# Exercise: comparing surface energy and mean nearest-neighbour distance across films that contain indium

For this exercise, 11 films that contain indium were calculated with PET-MAD-S 1.6+D3(BJ) in UPET, and the table gives their surface energy and mean nearest-neighbour distance.

```
crystal           crystal structure    film  surface energy (J/m²)  mean nearest-neighbour distance (Å)
RbInBr4(010)                 P2_1/c   3.6 Å                    0.2                                2.719
ScInN2(010)                  Pna2_1   3.5 Å                    1.6                                2.022
InN(11-20)                 wurtzite   7.1 Å                    1.6                                2.094
In2CS(11-20)                   P3m1   5.7 Å                    1.1                                2.239
ZnIn2Se4(101)                 I-42m  15.3 Å                    0.6                                2.480
In2AsP(11-20)                   R3m   4.2 Å                    0.6                                2.522
AlGaIn2P4(11-20)               P3m1   6.1 Å                    0.9                                2.397
Sc4InN5(100)                   C2/m  13.8 Å                    3.9                                2.133
AlInP2(11-20)                   R3m   8.0 Å                    0.9                                2.380
GaIn3N4(11-20)                  R3m   5.2 Å                    1.7                                2.002
GaInP2(11-20)                  P3m1   8.0 Å                    0.8                                2.377
```

- The largest mean nearest-neighbour distance in the table is that of RbInBr4(010), at 2.719 Å. At the other end stands GaIn3N4(11-20), with 2.002 Å.
- Here the surface energy and the mean nearest-neighbour distance tend to move in opposite directions.
- A case that runs against it is Sc4InN5(100), whose surface energy of 3.9 J/m² exceeds the 1.6 J/m² of ScInN2(010), while its mean nearest-neighbour distance of 2.133 Å is larger than the value for ScInN2(010), 2.022 Å.